## Computed elastic constant C44 and shear modulus of crystals of space group R-3m that contain silver

Calculations with SevenNet at the SevenNet-0 level supply the elastic constant C44 and shear modulus of the 18 crystals of space group R-3m that contain silver assembled in the table.

| crystal | C44 (GPa) | shear modulus (GPa) |
|---|---|---|
| InAg3O2 | 3.0 | 4.43 |
| NaAg4P2 | 13.3 | 11.15 |
| ScAgF4 | 11.5 | 13.01 |
| TlAgO2 | 4.7 | 15.51 |
| AlAg | 22.1 | 16.69 |
| AgSbF4 | 16.0 | 17.69 |
| LuAgF4 | 11.1 | 20.03 |
| YAgF4 | 12.1 | 20.60 |
| Al5Ag2 | 22.4 | 21.18 |
| LaAgO2 | 10.3 | 22.45 |
| Al4NiAg3 | 35.2 | 27.18 |
| Al4AgPtRu2 | 30.9 | 33.85 |
| Al4NiAgRu2 | 38.9 | 36.46 |
| Al4Ni3Ag | 59.1 | 37.41 |
| GaAgO2 | 14.2 | 39.31 |
| Al4AgRhRu2 | 42.0 | 41.97 |
| Al4CoAgRu2 | 48.9 | 48.76 |
| AlAgO2 | 15.1 | 51.25 |

InAg3O2 has the lowest shear modulus in the table, 4.43 GPa, whereas that of AlAgO2, 51.25 GPa, is the highest. The data suggest that the elastic constant C44 is generally higher in crystals whose shear modulus is higher. A counterexample is provided by LaAgO2, whose shear modulus is higher than that of AlAg (22.45 GPa against 16.69 GPa) while its elastic constant C44 is lower (10.3 GPa against 22.1 GPa). Another case runs against the tendency. Although the shear modulus of AlAgO2 (51.25 GPa) is higher than that of Al4NiAg3 (27.18 GPa), its elastic constant C44, at 15.1 GPa, is lower than the 35.2 GPa found for Al4NiAg3.